**Lattice parameter a, formation energy and density across crystals of space group P-4m2 that contain selenium**

Below are lattice parameter a, formation energy and density of 14 crystals of space group P-4m2 that contain selenium. The values come from SevenNet-0 calculations run in SevenNet. Unlike the other columns, mean atomic mass is fixed by the formula.

```json
[
  {"crystal": "Be2TeSe", "a (Å)": 3.84, "formation energy (eV/atom)": -0.5782, "mean atomic mass (u)": 56, "density (g/cm³)": 4.6},
  {"crystal": "Cd2TeSe", "a (Å)": 4.53, "formation energy (eV/atom)": -0.5499, "mean atomic mass (u)": 108, "density (g/cm³)": 5.4},
  {"crystal": "Al3AuAs2Se2", "a (Å)": 4.04, "formation energy (eV/atom)": -0.4777, "mean atomic mass (u)": 73, "density (g/cm³)": 5.0},
  {"crystal": "HfSnSe4", "a (Å)": 4.64, "formation energy (eV/atom)": -0.7043, "mean atomic mass (u)": 102, "density (g/cm³)": 6.8},
  {"crystal": "Li2TaSe2", "a (Å)": 3.94, "formation energy (eV/atom)": -0.5019, "mean atomic mass (u)": 71, "density (g/cm³)": 5.7},
  {"crystal": "ZrTiSe4", "a (Å)": 4.56, "formation energy (eV/atom)": -1.0372, "mean atomic mass (u)": 76, "density (g/cm³)": 5.5},
  {"crystal": "ZrHfSe4", "a (Å)": 4.63, "formation energy (eV/atom)": -1.1641, "mean atomic mass (u)": 98, "density (g/cm³)": 6.8},
  {"crystal": "Li2NbSe2", "a (Å)": 4.10, "formation energy (eV/atom)": -0.6072, "mean atomic mass (u)": 53, "density (g/cm³)": 4.1},
  {"crystal": "Pb2SeS", "a (Å)": 4.76, "formation energy (eV/atom)": -0.4269, "mean atomic mass (u)": 131, "density (g/cm³)": 5.7},
  {"crystal": "Zr3HfSe8", "a (Å)": 4.64, "formation energy (eV/atom)": -1.1748, "mean atomic mass (u)": 90, "density (g/cm³)": 6.3},
  {"crystal": "ZrHf3Se8", "a (Å)": 4.62, "formation energy (eV/atom)": -1.1509, "mean atomic mass (u)": 105, "density (g/cm³)": 7.4},
  {"crystal": "HfSiSe4", "a (Å)": 4.41, "formation energy (eV/atom)": -0.5398, "mean atomic mass (u)": 87, "density (g/cm³)": 6.4},
  {"crystal": "Be2SeS", "a (Å)": 3.54, "formation energy (eV/atom)": -0.9333, "mean atomic mass (u)": 32, "density (g/cm³)": 3.4},
  {"crystal": "Al3CuAs2Se2", "a (Å)": 4.00, "formation energy (eV/atom)": -0.5565, "mean atomic mass (u)": 57, "density (g/cm³)": 4.1}
]
```

In most pairs of crystals, the one with the larger lattice parameter a also has the higher mean atomic mass. Zr3HfSe8 and Cd2TeSe break the pattern. Lattice parameter a: 4.64 Å for Zr3HfSe8, 4.53 Å for Cd2TeSe. Mean atomic mass: 90 u for Zr3HfSe8, 108 u for Cd2TeSe, so the mean atomic mass of Zr3HfSe8 is lower. Averaged over the 5 crystals that contain hafnium, lattice parameter a is 4.59 Å. Over the remaining crystals it is 4.15 Å.